# The volume per atom and density of crystals that contain tin

For 17 crystals that contain tin we have calculated the volume per atom and density with WC, using Quantum ESPRESSO, and the results are collected in the following table. Only the mean atomic mass stands apart from the calculated values, because it is determined by the formula.

| crystal | structure | mean atomic mass (u) | volume per atom (Å³) | density (g/cm³) |
|---|---|---|---|---|
| Si3Sn | P3m1 | 50.7 | 23.337 | 3.61 |
| Mg2SnO4 | spinel | 33.0 | 11.351 | 4.83 |
| SnO2 | P3_121 | 50.2 | 16.533 | 5.05 |
| LiMgAgSn | F-43m | 64.5 | 18.535 | 5.77 |
| LiAgSnSbAs | Pmm2 | 86.0 | 24.633 | 5.80 |
| Sr2TiSnO6 | I4/m | 43.8 | 12.527 | 5.80 |
| ScSn3As4 | Pm-3m | 87.6 | 22.772 | 6.39 |
| Sn3N4 | Fd-3m | 58.9 | 13.373 | 7.31 |
| YSn3 | Cu3Au type | 111.3 | 25.188 | 7.33 |
| SnTe | CsCl type | 123.2 | 27.727 | 7.38 |
| MgNi2Sn | Heusler | 65.1 | 14.255 | 7.58 |
| LiMgAuSn | F-43m | 86.7 | 18.233 | 7.90 |
| Nb3Sn | Cu3Au type | 99.4 | 18.339 | 9.00 |
| SnPb | CsCl type | 163.0 | 28.051 | 9.65 |
| Ni2AgSn | Heusler | 86.0 | 14.217 | 10.04 |
| PtSn2 | fluorite | 144.2 | 22.671 | 10.56 |
| AuPd2Sn | P4/mmm | 132.1 | 16.641 | 13.18 |

In most cases, a crystal with a larger volume per atom also has a higher mean atomic mass, though this should be read as a tendency rather than a strict rule. Looking closely, LiAgSnSbAs and AuPd2Sn do not fit the pattern. The volume per atom is 24.633 Å³ for LiAgSnSbAs and 16.641 Å³ for AuPd2Sn, while the mean atomic mass is 86.0 u for LiAgSnSbAs and 132.1 u for AuPd2Sn, so the mean atomic mass of LiAgSnSbAs is lower. The volume per atom is largest for SnPb, where it reaches 28.051 Å³, and smallest for Mg2SnO4, where it comes to 11.351 Å³. A similar volume per atom does not guarantee a similar mean atomic mass. For SnO2 and AuPd2Sn the volume per atom is 16.533 Å³ and 16.641 Å³, but the mean atomic mass is 50.2 u and 132.1 u. The 3 crystals that contain oxygen have a mean volume per atom of 13.470 Å³, while the remaining ones average 20.569 Å³.